# Table of work function and surface energy for films with (100) faces

Below are the work function and surface energy of 15 films with (100) faces. These were computed, not measured. We used PBEsol as run in GPAW with local orbitals.

```json
[
  {"crystal": "CaMnSn(100)", "crystal structure": "P4/nmm", "film": "4.4 Å", "work function (eV)": 3.199, "surface energy (J/m²)": 1.0},
  {"crystal": "FeCo(100)", "crystal structure": "Cmmm", "film": "5.6 Å", "work function (eV)": 3.577, "surface energy (J/m²)": 3.7},
  {"crystal": "KGa2In2(100)", "crystal structure": "I4/mmm", "film": "6.9 Å", "work function (eV)": 3.619, "surface energy (J/m²)": 0.6},
  {"crystal": "Li2Sn5(100)", "crystal structure": "P4/mbm", "film": "5.1 Å", "work function (eV)": 3.777, "surface energy (J/m²)": 0.6},
  {"crystal": "PtPb4(100)", "crystal structure": "P4/nbm", "film": "13.4 Å", "work function (eV)": 3.803, "surface energy (J/m²)": 0.7},
  {"crystal": "SnSb(100)", "crystal structure": "Pmna", "film": "6.0 Å", "work function (eV)": 3.882, "surface energy (J/m²)": 0.4},
  {"crystal": "NbCo2SbS2(100)", "crystal structure": "Pmn2_1", "film": "7.2 Å", "work function (eV)": 4.505, "surface energy (J/m²)": 0.4},
  {"crystal": "SbSe3(100)", "crystal structure": "P4/mmm", "film": "8.7 Å", "work function (eV)": 4.516, "surface energy (J/m²)": 0.2},
  {"crystal": "ZrPtSi2(100)", "crystal structure": "Pmn2_1", "film": "4.1 Å", "work function (eV)": 4.558, "surface energy (J/m²)": 1.5},
  {"crystal": "NbSiAs(100)", "crystal structure": "P4/nmm", "film": "10.4 Å", "work function (eV)": 4.575, "surface energy (J/m²)": 2.1},
  {"crystal": "Co2W2SeC(100)", "crystal structure": "Pmn2_1", "film": "5.7 Å", "work function (eV)": 4.658, "surface energy (J/m²)": 1.9},
  {"crystal": "CoIrGe2(100)", "crystal structure": "P2_1", "film": "4.7 Å", "work function (eV)": 4.685, "surface energy (J/m²)": 1.5},
  {"crystal": "RuP2(100)", "crystal structure": "Pnnm", "film": "10.2 Å", "work function (eV)": 5.018, "surface energy (J/m²)": 2.8},
  {"crystal": "MgCuSe2(100)", "crystal structure": "Pmn2_1", "film": "8.0 Å", "work function (eV)": 5.856, "surface energy (J/m²)": 0.5},
  {"crystal": "TiRuO4(100)", "crystal structure": "Cmmm", "film": "6.5 Å", "work function (eV)": 5.885, "surface energy (J/m²)": 1.0}
]
```

In these crystals, the surface energy did not follow the work function in any clear way. By work function, FeCo(100) and KGa2In2(100) were almost twins, with 3.577 eV and 3.619 eV. By surface energy they were not, with 3.7 J/m² and 0.6 J/m².